# Table of net spin moments per atom: crystals of three elements

Below are net spin moments per atom for 8 crystals of three elements. The values come from revTPSS calculations run in VASP 6.6.1. Geometries were taken from PBEsol relaxations done before these calculations. No calculation went into the mean atomic mass. It is taken from the formula.

```
crystal,structure,net moment per atom (μB),mean atomic mass (u)
VInO3,R3c,0.398,42.75
Al4Co3Ni,Im-3m,0.139,42.93
HfVO4,Pmn2_1,0.167,48.90
TaVO4,I4_1md,0.333,49.31
TaVO4,Cmc2_1,0.333,49.31
Cd5CuO6,P31m,0.085,60.13
MnZnTe2,P4/mmm,0.000,93.88
MnCdTe2,Pmmm,0.000,105.64
```

The table shows a tendency: a larger net spin moment per atom goes mostly with a lower mean atomic mass. The tendency does not always hold. For TaVO4 (I4_1md), the net spin moment per atom is larger than for Al4Co3Ni (0.333 μB against 0.139 μB), and still its mean atomic mass is higher (49.31 u against 42.93 u).